**Films with (10-10) faces that contain palladium: mean nearest-neighbour distance, density of states near the Fermi level and work function**

I ran 8 films with (10-10) faces that contain palladium through VASP 6.6.1 at the PBEsol level. The table gives their mean nearest-neighbour distance, density of states near the Fermi level and work function.

<table>
<tr><th>crystal</th><th>crystal structure</th><th>film</th><th>mean nearest-neighbour distance (Å)</th><th>DOS within 0.2 eV of the Fermi level (states/eV per atom)</th><th>work function (eV)</th></tr>
<tr><td>PdPt(10-10)</td><td>–</td><td>9 Å, Pt at the surface</td><td>2.657</td><td>1.5</td><td>5.753</td></tr>
<tr><td>Pd2As(10-10)</td><td>P-62m</td><td>5.8 Å</td><td>2.503</td><td>0.5</td><td>4.784</td></tr>
<tr><td>MgPdO2(10-10)</td><td>R-3m</td><td>4.4 Å</td><td>1.997</td><td>0.7</td><td>4.902</td></tr>
<tr><td>PdIr5(10-10)</td><td>P-3m1</td><td>4.7 Å</td><td>2.574</td><td>1.6</td><td>5.388</td></tr>
<tr><td>LaZnPd2(10-10)</td><td>P6_3/mmc</td><td>11.4 Å</td><td>2.668</td><td>0.5</td><td>3.413</td></tr>
<tr><td>AgAuPd2Sn2(10-10)</td><td>P-3m1</td><td>4.0 Å</td><td>2.635</td><td>0.5</td><td>4.434</td></tr>
<tr><td>MnPdGe(10-10)</td><td>P-62m</td><td>16.3 Å</td><td>2.533</td><td>0.4</td><td>4.543</td></tr>
<tr><td>PdSb(10-10)</td><td>NiAs type</td><td>10.6 Å</td><td>2.683</td><td>0.6</td><td>4.618</td></tr>
</table>

If you sort by density of states near the Fermi level, the work function mostly rises along with it. A higher density of states near the Fermi level tends to mean a larger work function. The trend breaks for LaZnPd2(10-10) and MnPdGe(10-10). Their densities of states near the Fermi level are 0.5 states/eV per atom and 0.4 states/eV per atom, their work functions 3.413 eV and 4.543 eV. So LaZnPd2(10-10) has the higher density of states near the Fermi level but a smaller work function. LaZnPd2(10-10) has the smallest work function here, 3.413 eV. At the other end is PdPt(10-10), with 5.753 eV.